Below are the densities of states near the Fermi level of 7 crystals of space group R3. They come from r2SCAN calculations in VASP. We used structures relaxed with PBEsol. Unlike the other columns, the mean atomic mass needs no calculation. The formula gives it.

| crystal | DOS within 0.2 eV of the Fermi level (states/eV per atom) | mean atomic mass (u) |
|---|---|---|
| LaInNi2O6 | 0.10 | 46.71 |
| GaCo4Ge3 | 0.29 | 65.42 |
| Ni3RuSi3Ge | 0.33 | 54.25 |
| Li2IrMoO6 | 0.36 | 39.80 |
| TiAl3O6 | 0.42 | 22.48 |
| MnRu3Ge4 | 0.50 | 81.08 |
| Co3WSi3Ge | 0.71 | 64.69 |

The highest density of states near the Fermi level in the table belongs to Co3WSi3Ge (0.71 states/eV per atom). The lowest density of states near the Fermi level belongs to LaInNi2O6 (0.10 states/eV per atom). In this table, mean atomic mass and density of states near the Fermi level show no clear relation.